Table: maximum atomic spin moment and density of states near the Fermi level, films with (110) faces

Below are 12 films with (110) faces with their maximum atomic spin moment and density of states near the Fermi level. All values were calculated in the unnamed plane-wave code at the r2SCAN level. These calculations use geometries relaxed earlier with PBEsol.

```
crystal	crystal structure	film	max. spin moment of an atom (μB)	DOS within 0.2 eV of the Fermi level (states/eV per atom)
Ti3SO5(110)	–	10 Å, S at the surface	0.2	0.120
ZrTi3CrN5(110)	I4mm	8.6 Å	2.7	0.326
Al2CoCu(110)	–	10 Å, Al at the surface	1.1	0.337
AlFe(110)	–	8 Å, Al at the surface	2.6	0.644
MnGaCo2(110)	Heusler	8.0 Å	3.5	0.766
Fe3Sn(110)	Fm-3m	8.4 Å	2.9	0.795
TiAu(110)	Pmma	7.3 Å	0.9	0.825
Ti3Sn(110)	Fm-3m	4.6 Å	1.2	0.854
La2Co3(110)	Cmce	6.4 Å	1.7	0.894
CoNiRu2(110)	Pmmm	8.4 Å	1.9	1.124
NiPd(110)	–	9 Å, Pd at the surface	1.1	1.166
CoNiPtRu(110)	P4mm	3.7 Å	2.1	1.238
```

The highest density of states near the Fermi level in the table is that of CoNiPtRu(110) (1.238 states/eV per atom), the lowest that of Ti3SO5(110) (0.120 states/eV per atom). Plotted against the density of states near the Fermi level, the maximum atomic spin moment would show no clear pattern for these entries. Taking only the 3 crystals that contain nickel gives a mean density of states near the Fermi level of 1.176 states/eV per atom. All other entries give 0.618 states/eV per atom.